### Computed distance to the site's neighbours and change in volume per atom for point defects in crystals that contain tantalum

The table lists the distance to the site's neighbours and change in volume per atom of 9 point defects in crystals that contain tantalum. All values were calculated with PET-OMat-S in UPET.

| crystal | crystal structure | defect | mean distance to neighbours (Å) | change in volume (%) |
|---|---|---|---|---|
| TaNbO5 | P2_1/m | V-doped, cell of 28 atoms | 1.989 | -1.25 |
| TiTa3C4 | Pm-3m | Mn-doped, cell of 32 atoms | 2.200 | -0.55 |
| TaNbN2 | P-6m2 | B-doped, cell of 36 atoms | 2.232 | 0.62 |
| TaNbCo4 | F-43m | Al-doped, cell of 24 atoms | 2.400 | 1.38 |
| NaTa2AgS6 | C2/m | Ti-doped, cell of 30 atoms | 2.569 | -0.27 |
| Ta3Nb3As2P4 | Cm | 11.1% Hf | 2.608 | 0.66 |
| Ta2AsP | Imm2 | 10% Hf | 2.624 | 1.18 |
| TaNbMoP3 | R3 | Te-doped, cell of 24 atoms | 2.669 | 2.77 |
| Ta3Al5 | Pmmm | 5% Sn | 2.928 | 1.21 |

- Crystals with a larger distance to the site's neighbours tend to have a larger change in volume per atom as well.
- Ta3Nb3As2P4 with 11.1% Hf and Al-doped TaNbCo4 are an exception. Ta3Nb3As2P4 with 11.1% Hf has a larger distance to the site's neighbours than Al-doped TaNbCo4 (2.608 Å and 2.400 Å), but a smaller change in volume per atom (0.66 % and 1.38 %).
- By distance to the site's neighbours, Ta3Al5 with 5% Sn comes out on top with 2.928 Å and V-doped TaNbO5 at the bottom with 1.989 Å.
- Averaged over the 3 crystals that contain phosphorus, the distance to the site's neighbours is 2.634 Å. For the others it is 2.386 Å.